Computed formation energy and transverse speed of sound for crystals that contain lanthanum

We calculated the formation energy and transverse speed of sound of 11 crystals that contain lanthanum. The calculations used PET-MAD-S 1.6 and were run in UPET.

<table>
<tr><th>crystal</th><th>structure</th><th>formation energy (eV/atom)</th><th>transverse speed of sound (km/s)</th></tr>
<tr><td>ThLaRu6B4</td><td>P6/mmm</td><td>-0.53</td><td>3.27</td></tr>
<tr><td>LaScInN3</td><td>I4mm</td><td>-1.13</td><td>3.24</td></tr>
<tr><td>LaAl3Pd</td><td>I4mm</td><td>-0.76</td><td>2.62</td></tr>
<tr><td>La3InC</td><td>Pm-3m</td><td>-0.50</td><td>2.43</td></tr>
<tr><td>BaLaAuSi3</td><td>Amm2</td><td>-0.70</td><td>2.39</td></tr>
<tr><td>LaYSb2</td><td>P4/mmm</td><td>-1.43</td><td>2.28</td></tr>
<tr><td>LaGa3Au</td><td>I-4m2</td><td>-0.71</td><td>1.92</td></tr>
<tr><td>LaBi</td><td>rock salt</td><td>-1.29</td><td>1.72</td></tr>
<tr><td>La2Pd2Bi</td><td>P4/mbm</td><td>-1.01</td><td>1.65</td></tr>
<tr><td>SrLa</td><td>R-3m</td><td>0.13</td><td>1.36</td></tr>
<tr><td>LaTlHg2</td><td>Heusler</td><td>-0.45</td><td>0.89</td></tr>
</table>

The formation energy is highest for SrLa (0.13 eV/atom) and lowest for LaYSb2 (-1.43 eV/atom). The data give no clear trend between the transverse speed of sound and the formation energy.